# Crystals of space group R3m: calculated density of states near the Fermi level and density

Listed below are 13 crystals of space group R3m together with their density of states near the Fermi level and density. These values were obtained from calculations with r2SCAN performed in the unnamed plane-wave code. These results did not settle which of the crystals could actually be made. Some of them were purely hypothetical.

| crystal | DOS within 0.2 eV of the Fermi level (states/eV per atom) | density (g/cm³) |
|---|---|---|
| GaIn3Sb2P2 | 0.023 | 5.2 |
| Si5Ge4C | 0.044 | 3.8 |
| Si5C3 | 0.152 | 3.0 |
| ZrTiSi | 0.442 | 4.7 |
| NiS | 0.461 | 5.5 |
| ZrTiGe | 0.493 | 5.8 |
| Zr2Si3Ge3C2 | 0.533 | 4.7 |
| ZrNbSn2O6 | 0.535 | 6.0 |
| TiWGeC | 0.565 | 9.8 |
| ZrTiC | 0.572 | 5.5 |
| SnTeS | 0.644 | 5.5 |
| TiWC | 0.650 | 10.7 |
| WMoSi | 0.959 | 11.4 |

Among these crystals, GaIn3Sb2P2 had the lowest density of states near the Fermi level (0.023 states/eV per atom) and WMoSi the highest (0.959 states/eV per atom). On the whole, the density of states near the Fermi level increased with the density, so that crystals with a higher density mostly had a higher density of states near the Fermi level. An exception to this tendency was ZrNbSn2O6: its density was higher than that of SnTeS (6.0 g/cm³ against 5.5 g/cm³), yet its density of states near the Fermi level was lower (0.535 states/eV per atom against 0.644 states/eV per atom).